A table of lattice parameter a and formation energy for crystals with the fluorite structure

The table below gives the lattice parameter a and formation energy for 7 crystals with the fluorite structure. All numbers come from MACE-MPA-0 calculations run in MACE.

| crystal | a (Å) | formation energy (eV/atom) |
|---|---|---|
| LuH2 | 5.0091 | −0.7566 |
| HfO2 | 5.0728 | −3.6607 |
| CaO2 | 5.5306 | −1.6552 |
| RuSi2 | 5.6807 | −0.2638 |
| RuGe2 | 5.8990 | −0.0508 |
| NbSi2 | 6.0791 | 0.3423 |
| TiAl2 | 6.1311 | 0.2290 |

The lattice parameter a and the formation energy seem to rise together. There may be exceptions to this. Comparing HfO2 and LuH2 shows an exception. The lattice parameter a is larger for HfO2 (5.0728 Å) than for LuH2 (5.0091 Å). The formation energy, however, is lower for HfO2 (−3.6607 eV/atom) than for LuH2 (−0.7566 eV/atom). The lattice parameter a ranges from 5.0091 Å for LuH2 to 6.1311 Å for TiAl2.